### Lattice parameter a and Poisson's ratio of crystals of space group P2/m that contain nitrogen

MACE calculations at the MACE-MPA-0 level were carried out for 8 crystals of space group P2/m that contain nitrogen, and the resulting lattice parameter a and Poisson's ratio are tabulated below.

| crystal | a (Å) | Poisson's ratio |
|---|---|---|
| Ta2W2CN | 4.851 | 0.3508 |
| Hf2TiTaN4 | 5.386 | 0.3212 |
| Hf6NbVN8 | 5.513 | 0.3032 |
| ZrHf2TiN4 | 5.505 | 0.2807 |
| YScIn2N4 | 5.668 | 0.2628 |
| YSc4GaN6 | 5.564 | 0.2345 |
| YSc2InN4 | 5.667 | 0.2165 |
| Sc5InN6 | 5.551 | 0.2027 |

The lattice parameter a is mostly smaller where the Poisson's ratio is higher. An exception is formed by YScIn2N4 and Sc5InN6: the Poisson's ratio of YScIn2N4 (0.2628) is higher than that of Sc5InN6 (0.2027), yet its lattice parameter a (5.668 Å) is larger than that of Sc5InN6 (5.551 Å).